# Computed ionisation energy, electron affinity and band gap of films with (100) faces

For 8 films with (100) faces, the ionisation energy, electron affinity and band gap were calculated at the HSE06@PBE level in GPAW 26.7.0. The results are tabulated below. Structural relaxation had been done separately, with PBE.

| crystal | crystal structure | film | ionisation energy (eV) | electron affinity (eV) | band gap (eV) |
|---|---|---|---|---|---|
| CsClO3(100) | Pmn2_1 | 16.4 Å | 7.365 | 0.81 | 6.6 |
| Ga2O3(100) | C2/m | 6.1 Å | 8.414 | 4.73 | 3.7 |
| Ag2IBr(100) | P4/nmm | 4.3 Å | 6.490 | 3.41 | 3.1 |
| Al2SeS(100) | Pmn2_1 | 3.7 Å | 6.133 | 3.09 | 3.0 |
| In3AsP2(100) | I-4m2 | 4.3 Å | 5.620 | 3.32 | 2.3 |
| Ge4Se5S3(100) | C2 | 10.2 Å | 6.240 | 4.09 | 2.1 |
| Si2Ge3Sn(100) | Pmn2_1 | 8.2 Å, H-capped | 4.970 | 3.12 | 1.9 |
| YInN2(100) | P4/nmm | 6.9 Å | 4.572 | 3.46 | 1.1 |

In most cases, the crystals with the higher ionisation energy also showed the larger band gap. Against the tendency, Ga2O3(100) shows a higher ionisation energy than CsClO3(100) (8.414 eV vs. 7.365 eV), while its band gap is smaller (3.7 eV vs. 6.6 eV). The highest ionisation energy in the table belonged to Ga2O3(100), at 8.414 eV, and the lowest to YInN2(100), at 4.572 eV.